## Single layers: calculated mean nearest-neighbour distance and maximum atomic spin moment

We calculated the mean nearest-neighbour distance and maximum atomic spin moment of 16 single layers with PBEsol, using VASP, and collect the results in the table below.

| crystal | mean nearest-neighbour distance (Å) | max. spin moment of an atom (μB) |
|---|---|---|
| InFeCl2O2 | 2.181 | 3.9 |
| Cr2GeSnTe6 | 2.659 | 3.0 |
| TiCrCl2O2 | 2.102 | 3.0 |
| VCrBr6 | 2.484 | 2.9 |
| CrAlBr6 | 2.483 | 2.9 |
| CrCl3 | 2.323 | 2.8 |
| Fe2SbCl | 2.453 | 2.4 |
| Na2ReI3Br3 | 2.675 | 2.3 |
| Mn2AsPTe6 | 2.525 | 2.1 |
| MoSiGe2O6 | 1.861 | 1.6 |
| ZrVTe2Se2 | 2.604 | 1.3 |
| Hf4VSnS12 | 2.468 | 0.9 |
| V2Se3S | 2.398 | 0.8 |
| NiSe | 2.308 | 0.6 |
| CuBr2 | 2.537 | 0.4 |
| NiCuO4 | 1.855 | 0.3 |

No systematic correlation between the mean nearest-neighbour distance and the maximum atomic spin moment is apparent in these data. A comparison of CrAlBr6 and Hf4VSnS12 reveals a clear difference in maximum atomic spin moment (2.9 μB and 0.9 μB) despite nearly equal values of the mean nearest-neighbour distance (2.483 Å and 2.468 Å).